# Effective electron mass and elastic constant C11 of crystals of three elements

The rows hold 12 crystals of three elements. Their effective electron mass and elastic constant C11 are calculated values, obtained with PBEsol in VASP.

| crystal | electron mass (mₑ) | C11 (GPa) |
|---|---|---|
| AlAgCl4 (P-42c) | 0.440 | 10 |
| K4CdBi2 (R-3m) | 0.169 | 22 |
| Cs2NaF3 (P-3m1) | 0.421 | 36 |
| CsSnCl3 (cubic perovskite) | 0.134 | 59 |
| CsSrF3 (cubic perovskite) | 0.456 | 98 |
| Sr2AuP (Heusler) | 0.132 | 109 |
| CsCrS2 (R-3m) | 0.486 | 113 |
| ScAgS2 (P3m1) | 0.816 | 114 |
| NaIrS2 (P-3m1) | 0.369 | 179 |
| SrMg2N2 (P4mm) | 0.223 | 182 |
| Tl2MoO6 (P-31m) | 0.392 | 256 |
| NbCoSi (half-Heusler) | 0.208 | 363 |

NbCoSi has the highest elastic constant C11 in the table, 363 GPa. AlAgCl4 has the lowest elastic constant C11, 10 GPa. The effective electron mass does not follow the elastic constant C11 in any clear way.